**Calculated elastic constant C13 and elastic constant C12 for crystals of space group P-3m1**

Here we give calculated elastic constant C13 and elastic constant C12 for 15 crystals of space group P-3m1. All values come from SevenNet-l3i5 runs in SevenNet.

| crystal | C13 (GPa) | C12 (GPa) |
|---|---|---|
| ZrMoN2 | 321 | 239.7 |
| ZrVN2 | 244 | 208.6 |
| Ta3Mo3Si2C4 | 171 | 156.0 |
| FeCo2Si6 | 155 | 166.2 |
| Ti3Mo3Si2C4 | 155 | 137.1 |
| LaLuAl2O6 | 146 | 116.4 |
| TaNbN2 | 144 | 247.6 |
| HfTi2CN2 | 139 | 143.2 |
| LuGa2InO6 | 128 | 123.4 |
| Cu2HgSiO4 | 119 | 122.4 |
| Mn2CoO3 | 102 | 100.8 |
| LiTi2O3 | 95 | 124.5 |
| Hf3Zn2Au | 86 | 107.8 |
| ZrHfIn2Si2 | 80 | 125.9 |
| CoAgAs2 | 50 | 115.1 |

Of all entries, TaNbN2 has the highest elastic constant C12, at 247.6 GPa, and Mn2CoO3 the lowest, at 100.8 GPa. As the elastic constant C13 rises, the elastic constant C12 mostly rises too, though not in every case. Ta3Mo3Si2C4 runs against this trend: its elastic constant C13 is higher than that of TaNbN2 (171 GPa against 144 GPa), yet its elastic constant C12, at 156.0 GPa, is lower than the 247.6 GPa of TaNbN2. Compare LaLuAl2O6 and TaNbN2. Their elastic constants C13 are close, 146 GPa and 144 GPa, yet their elastic constants C12 are 116.4 GPa and 247.6 GPa. Taken as a group, the 4 crystals that contain nitrogen have a mean elastic constant C12 of 209.8 GPa, while the others have one of 126.9 GPa.

As with all such calculations, it remains open whether all of these crystals can be made. Several exist only on paper.